# Point defects in crystals that contain silicon: calculated change in volume per atom, substitution energy and density of states near the Fermi level

The table lists 10 point defects in crystals that contain silicon with their change in volume per atom, substitution energy and density of states near the Fermi level, calculated with PBEsol in CP2K 2026.2.

```
crystal	crystal structure	defect	change in volume (%)	substitution energy (eV)	DOS within 0.4 eV of the Fermi level (states/eV per atom)
Ti5Si3	P6_3/mcm	Ge-doped, cell of 32 atoms	0.45	0.29	0.687
BaSi2	P6/mmm	K-doped, cell of 36 atoms	-0.56	1.45	0.492
Pt3SiGe	Cmcm	Sb-doped, cell of 30 atoms	1.67	0.98	0.320
CoSi2	R-3m	Pt-doped, −1% biaxial strain in the (111) plane, cell of 24 atoms	2.10	0.13	0.320
SrSi2	I4_1/amd	K-doped, cell of 30 atoms	0.32	1.74	0.303
Co3NiSi8	Pmmm	Cu-doped, cell of 24 atoms	1.32	1.57	0.201
Si5C	P-6m2	P-doped, cell of 36 atoms	-0.29	-0.34	0.178
Si2Ge3Sn	P3m1	Sb-doped, cell of 24 atoms	2.42	0.77	0.163
SiGe2Sn	R3m	Sb-doped, cell of 28 atoms	0.48	0.47	0.154
Si5GeC4	Cm	B-doped, cell of 30 atoms	-2.35	0.04	0.069
```

The change in volume per atom does not follow the substitution energy in any clear way here. The change in volume per atom ranges from -2.35 % for B-doped Si5GeC4 to 2.42 % for Sb-doped Si2Ge3Sn. The defects considered are neutral. Atoms removed or added are exchanged with the pure elements.